**Calculated electron affinity, band gap and ionisation energy of films that contain oxygen**

The following table contains calculated values of electron affinity, band gap and ionisation energy for 6 films that contain oxygen. The calculations were carried out in the unnamed code with HSE06+D3(BJ). A different method, PBE, had been used to relax the crystal structures before these calculations were made.

| crystal | crystal structure | film | electron affinity (eV) | band gap (eV) | ionisation energy (eV) |
|---|---|---|---|---|---|
| InCuO2(11-20) | R-3m | 10.1 Å | 3.9 | 1.38 | 5.3 |
| GaCuO2(10-10) | P6_3/mmc | 10.5 Å | 3.9 | 1.93 | 5.9 |
| ScInCdO4(11-20) | R3m | 5.2 Å | 3.6 | 2.62 | 6.2 |
| Rb2SnO2(100) | P2_12_12_1 | 11.8 Å | 0.8 | 2.65 | 3.4 |
| NaNbO3(10-11) | R-3 | 8.9 Å | 2.2 | 5.31 | 7.5 |
| HfO2(001) | P2_1/c | 10.6 Å | 2.4 | 5.85 | 8.2 |

- The smallest band gap in this set, 1.38 eV, belongs to InCuO2(11-20), and the largest band gap, 5.85 eV, belongs to HfO2(001).
- It can be seen that electron affinity and band gap mostly run in opposite directions: the crystals with a larger electron affinity usually have a smaller band gap.
- An exception to this tendency is formed by HfO2(001) and Rb2SnO2(100). The electron affinity of HfO2(001) is larger (2.4 eV against 0.8 eV), yet its band gap (5.85 eV) is larger than that of Rb2SnO2(100) (2.65 eV).